## Elastic constant C12 and elastic constant C11 of crystals that contain oxygen

The table below collects the elastic constant C12 and elastic constant C11 for 9 crystals that contain oxygen, computed with r2SCAN in the unnamed plane-wave code. The mean atomic mass column isn't a calculated result, since it simply follows from the formula.

| crystal | structure | C12 (GPa) | mean atomic mass (u) | C11 (GPa) |
|---|---|---|---|---|
| AgSbO3 | Fd-3m | 106.7 | 55.5 | 233 |
| NbPbO3 | cubic perovskite | 119.4 | 69.6 | 346 |
| HfO2 | Pa-3 | 172.3 | 70.2 | 424 |
| LiAlO2 | P4_12_12 | 74.4 | 16.5 | 146 |
| ScZnAlO4 | R3m | 141.1 | 28.8 | 297 |
| WO3 | ReO3 type | 50.2 | 58.0 | 668 |
| GeO2 | Pa-3 | 169.5 | 34.9 | 504 |
| SiO2 | P3_121 | 8.7 | 20.0 | 86 |
| SrO | NiAs type | 68.1 | 51.8 | 155 |

On the whole, mean atomic mass and elastic constant C11 go up together, in the sense that crystals whose mean atomic mass is higher mostly have a higher elastic constant C11. One exception is AgSbO3 against GeO2: AgSbO3 has the higher mean atomic mass (55.5 u against 34.9 u), yet its elastic constant C11 is lower, 233 GPa against 504 GPa. If we look down the elastic constant C11 column, WO3 has the highest elastic constant C11, 668 GPa, while SiO2 has the lowest elastic constant C11, 86 GPa.